For 9 crystals of space group I4/m that contain oxygen, we calculated band gap, lattice parameter a and formation energy with LDA as implemented in the unnamed plane-wave code, and the results are collected below.

| crystal | band gap (eV) | a (Å) | formation energy (eV/atom) |
|---|---|---|---|
| Sr2CaRuO6 | 0.00 | 5.59 | -2.531 |
| ZnAl2SiO6 | 1.85 | 5.49 | -2.281 |
| In2SiSnO6 | 0.00 | 5.29 | -1.796 |
| ZnGa2SiO6 | 1.04 | 5.50 | -1.874 |
| TaPb2BiO6 | 1.18 | 5.81 | -1.960 |
| Ca2ZrTiO6 | 2.90 | 5.42 | -3.553 |
| ZnIn2SiO6 | 0.85 | 5.32 | -1.975 |
| Sr2TiMoO6 | 0.00 | 5.49 | -3.180 |
| TiMoPb2O6 | 0.00 | 5.53 | -2.241 |

The lattice parameter a and the formation energy appear to vary independently across this table. At one end of the lattice parameter a range we find TaPb2BiO6 with 5.81 Å, and at the other end In2SiSnO6 with 5.29 Å. For ZnGa2SiO6 the lattice parameter a is 5.50 Å, for Sr2TiMoO6 it is 5.49 Å, which is nearly the same. The formation energy, however, is -1.874 eV/atom for ZnGa2SiO6 and -3.180 eV/atom for Sr2TiMoO6. Band gaps calculated with LDA are usually smaller than measured ones.